## Volume per atom and band gap of crystals that contain fluorine

The table lists the volume per atom and band gap of 15 crystals that contain fluorine, calculated with PBEsol in the unnamed plane-wave code.

```
crystal      structure  volume per atom (Å³)  band gap (eV)
LiF        zinc blende                  10.0            7.7
NaHF2             C2/m                  12.0            6.9
MgF2            rutile                  11.0            6.9
MgF2              Pa-3                  10.1            6.8
NaF          rock salt                  12.4            6.2
NaF          CsCl type                  11.2            5.8
Tl2GeF6          P-3m1                  15.9            4.7
ScOF            P2_1/c                  11.3            4.6
Rb2LiAsF6        Fm-3m                  14.6            4.5
HfVF6            Fm-3m                  16.9            3.4
CaMnF6             R-3                  14.6            3.2
KCdCO3F          P-6c2                  14.5            3.1
SbS2NF6           C2/m                  17.7            2.6
Rb2TlRhF6        Fm-3m                  18.6            1.9
RbTlF3           Fm-3m                  21.1            1.8
```

Of all entries, RbTlF3 has the largest volume per atom (21.1 Å³) and LiF the smallest (10.0 Å³). Band gap and volume per atom tend to move in opposite directions, a larger band gap mostly paired with a smaller volume per atom. Exceptions exist. For Tl2GeF6, the band gap is 4.7 eV and the volume per atom 15.9 Å³, for KCdCO3F they are 3.1 eV and 14.5 Å³, so the band gap of Tl2GeF6 is larger while its volume per atom is larger.